**Table of density and volume per atom for crystals that contain copper**

For 16 crystals that contain copper, the table gives the density and volume per atom. The values come from calculations with PET-OMat-S, carried out in UPET 0.3.1. The mean atomic mass is not a result of the calculations. It follows directly from the formula.

```
crystal      structure  mean atomic mass (u)  density (g/cm³)  volume per atom (Å³)
CoCu2GeSe4       I-42m                    72             5.42                 22.01
FeCu3Se2S2        Cmm2                    59             4.73                 20.56
FeCu2GeS4        I-42m                    48             4.26                 18.69
InCu2Ag          P-6m2                    87             7.90                 18.39
LuCuNCl           P3m1                    72             6.80                 17.57
In3Ni2Cu2Sn       Pmm2                    88             8.48                 17.32
BaCu3O4           Cmmm                    49             5.24                 15.54
Ca2Cu6P5        I4/mmm                    47             5.18                 15.20
Al4CoCu           I422                    38             4.46                 14.28
CuMo              R-3m                    80             9.40                 14.09
AlCuRh2           Pmm2                    74             9.09                 13.54
CoCu2Ag           Pmm2                    73             9.23                 13.22
NiCu5AgPt         Pmm2                    85            10.93                 12.90
Fe2CoCu           Pmmm                    59             8.51                 11.43
CoCu              P2/m                    61             8.97                 11.34
CoCu         CsCl type                    61             8.97                 11.33
```

The volume per atom is largest for CoCu2GeSe4 (22.01 Å³). It is smallest for CoCu (CsCl type) (11.33 Å³). On the whole, the crystals with the larger volume per atom are those with the lower density. Compare InCu2Ag with Al4CoCu. The volume per atom is 18.39 Å³ for InCu2Ag and 14.28 Å³ for Al4CoCu. The density, however, is 7.90 g/cm³ for InCu2Ag and 4.46 g/cm³ for Al4CoCu, so it is higher for InCu2Ag. The atoms in InCu2Ag occupy more room than those in Al4CoCu. They are also heavier, with a mean mass of 87 u against 38 u. The mass difference is the larger effect, and it makes InCu2Ag the denser crystal. A further exception appears when CuMo is compared with Fe2CoCu. Here CuMo shows the larger volume per atom (14.09 Å³ against 11.43 Å³). Yet its density of 9.40 g/cm³ is higher than the 8.51 g/cm³ found for Fe2CoCu. Density is mean atomic mass over volume per atom. In CuMo the volume per atom is larger than in Fe2CoCu. The mean atomic mass of CuMo, at 80 u, exceeds that of Fe2CoCu, at 59 u, by a greater factor. Hence CuMo is the denser of the two. The volume per atom hardly separates FeCu2GeS4 (18.69 Å³) from InCu2Ag (18.39 Å³). The density does, with 4.26 g/cm³ against 7.90 g/cm³.